**Crystals of space group P6_3mc: maximum zone-centre phonon frequency without LO shift, lattice parameter a and density**

The table covers 11 crystals of space group P6_3mc. Their maximum zone-centre phonon frequency without LO shift, lattice parameter a and density were not measured but calculated, using SevenNet-l3i5+D3(BJ) as implemented in SevenNet 0.13.0.

| crystal | max. phonon at Γ, no LO shift (cm⁻¹) | a (Å) | density (g/cm³) |
|---|---|---|---|
| HfSiC2 | 801 | 3.306 | 7.216 |
| TiSiC2 | 772 | 3.182 | 3.551 |
| ZrSiC2 | 742 | 3.319 | 4.408 |
| MgS | 417 | 3.987 | 2.097 |
| ZnS | 328 | 3.803 | 4.147 |
| GaInS2 | 316 | 3.752 | 4.303 |
| HgS | 290 | 4.190 | 7.413 |
| GaInSe2 | 258 | 3.913 | 5.271 |
| GaInTe2 | 229 | 4.186 | 5.615 |
| ZnHgSe2 | 208 | 4.164 | 6.763 |
| In2TeSe | 200 | 4.174 | 5.518 |

HfSiC2 came out with the highest maximum zone-centre phonon frequency without LO shift (801 cm⁻¹), while In2TeSe had the lowest (200 cm⁻¹). In most pairs of crystals, the one with the higher maximum zone-centre phonon frequency without LO shift had the smaller lattice parameter a. An example that did not follow was HgS against ZnHgSe2. The maximum zone-centre phonon frequency without LO shift was 290 cm⁻¹ for HgS and 208 cm⁻¹ for ZnHgSe2, yet the lattice parameter a of HgS (4.190 Å) was larger than that of ZnHgSe2 (4.164 Å). The mean maximum zone-centre phonon frequency without LO shift was 772 cm⁻¹ for the 3 crystals that contain carbon and 281 cm⁻¹ for the rest. For the series GaInS2 316 cm⁻¹, GaInSe2 258 cm⁻¹, GaInTe2 229 cm⁻¹, where one element was replaced by the next heavier one in its group each time, the maximum zone-centre phonon frequency without LO shift fell throughout.